Each row is one of 10 crystals that contain chlorine. The columns hold the transverse speed of sound and maximum zone-centre phonon frequency without LO shift. We calculated them in SIESTA with PBE.

```
crystal,structure,transverse speed of sound (km/s),"max. phonon at Γ, no LO shift (cm⁻¹)"
ZrTaCl6,Fm-3m,2.771,386.17
ZrNbCl6,Fm-3m,3.050,379.90
ZrVCl6,Fm-3m,3.005,362.24
Mg4As2BrCl,P2/m,2.495,332.00
CdPtCl6,R-3,1.817,326.24
NaLiBrCl,R3m,2.304,308.18
SrCdPCl,Pmm2,1.897,288.10
KTlCl2,P-3m1,1.424,160.01
Cu4Br3Cl,Pm-3m,1.356,140.75
Tl3Br2Cl,P-6m2,0.977,133.93
```

The maximum zone-centre phonon frequency without LO shift spans a range from 133.93 cm⁻¹ for Tl3Br2Cl to 386.17 cm⁻¹ for ZrTaCl6. In most cases a higher transverse speed of sound goes with a higher maximum zone-centre phonon frequency without LO shift.

ZrNbCl6 and ZrTaCl6 break the pattern. ZrNbCl6 has the higher transverse speed of sound, at 3.050 km/s against 2.771 km/s. Its maximum zone-centre phonon frequency without LO shift, 379.90 cm⁻¹, is lower than the 386.17 cm⁻¹ of ZrTaCl6. The 3 crystals that contain zirconium have a mean maximum zone-centre phonon frequency without LO shift of 376.10 cm⁻¹. For the others the mean is 241.32 cm⁻¹.